For 8 crystals that contain selenium, the table gives the minimum direct gap, effective hole mass and effective electron mass, as calculated with LAK in VASP. Structures: relaxed with PBE+D3(BJ) before these calculations. The mean atomic mass is not a calculated result. It follows from the formula.

```
crystal     structure  minimum direct gap (eV)  hole mass (mₑ)  mean atomic mass (u)  electron mass (mₑ)
Al4TeSeS2        P3m1                     2.05             0.3                  47.3               0.834
Sc2SeS2         P-3m1                     1.89             1.2                  46.6               1.301
MoSeS             R3m                     1.82             0.7                  69.0               0.600
WSe2         P6_3/mmc                     1.75             0.7                 113.9               0.451
Hf2SnSe3S3         Cm                     1.43             0.6                  89.9               0.517
W3MoSe8         P-6m2                     1.42             0.8                 106.6               0.524
SiSn3Se8        P-3m1                     1.24             0.7                  84.7               0.402
GaIn3TeSe3         Cm                     1.00             0.2                  97.3               0.140
```

The effective electron mass tends to be larger where the minimum direct gap is larger. This does not hold for WSe2 and W3MoSe8. The minimum direct gap of WSe2, 1.75 eV, exceeds the 1.42 eV of W3MoSe8, but the effective electron mass of WSe2 is smaller: 0.451 mₑ against 0.524 mₑ. The largest minimum direct gap belongs to Al4TeSeS2, at 2.05 eV. The smallest belongs to GaIn3TeSe3, at 1.00 eV. The calculations say nothing about whether every one of these crystals can be made. Some have only been described on paper.